Listed below are 6 crystals that contain selenium with their formation energy, bulk modulus, maximum zone-centre phonon frequency without LO shift and shear modulus, calculated in UPET 0.3.1 at the PET-OMat-S level.

```
crystal	formation energy (eV/atom)	bulk modulus (GPa)	max. phonon at Γ, no LO shift (cm⁻¹)	shear modulus (GPa)
MgSe (rock salt)	-1.23	63.0	177	42.01
Mg2ZnTeSe2 (Immm)	-0.80	55.3	216	32.62
Zn5CdSe2S4 (P3m1)	-0.74	60.6	323	27.53
Mg2Zn3SeS4 (R3m)	-1.00	58.9	390	24.34
MgBeCd2Se4 (Pmm2)	-0.78	49.3	457	19.99
Hg5Se3S2 (I-4m2)	-0.16	42.8	222	15.13
```

The shear modulus and the formation energy tend to move in opposite directions: where the shear modulus is higher, the formation energy is mostly lower. Mg2ZnTeSe2 and Mg2Zn3SeS4 depart from this tendency. The shear modulus of Mg2ZnTeSe2 is higher (32.62 GPa against 24.34 GPa), but its formation energy is higher (−0.80 eV/atom against −1.00 eV/atom). Averaged over the 3 crystals that contain sulfur, the formation energy is −0.63 eV/atom. For the remaining crystals it is −0.94 eV/atom.